Using VASP 6.6.1 and the PBEsol method, we computed the elastic constant C44 and lattice parameter c for 20 crystals of space group P4/mbm, and the table gathers them in one place.

```
crystal,C44 (GPa),c (Å)
SrZrO3,90,4.1726
Cs2IF,6,4.1490
NaSbO3,93,3.9686
NaTaO3,88,3.9582
LiTaO3,71,3.9188
LaB2C2,95,3.9122
SrTiO3,114,3.8959
Ti2IrSi2,127,3.8707
Ti2PtSi2,125,3.7934
Ti2RuSi2,125,3.7779
Ti2PdSi2,130,3.7531
Zr2TiSi2,128,3.7145
YB2C2,95,3.5095
TiTa2Si2,159,3.4778
TiNb2Si2,151,3.4669
Ti2WSi2,145,3.4169
Ti2TaSi2,133,3.3643
Ga2Mo3,148,3.3226
Ta3Be2,125,3.3144
Ta3B2,214,3.2689
```

Crystals with a higher elastic constant C44 tend to have a smaller lattice parameter c. Compare Ti2IrSi2 and YB2C2: the elastic constant C44 is higher for Ti2IrSi2 (127 GPa, against 95 GPa), while the lattice parameter c is larger (3.8707 Å, against 3.5095 Å). Of all the crystals in the table, Ta3B2 has the highest elastic constant C44, at 214 GPa, and Cs2IF has the lowest, at 6 GPa.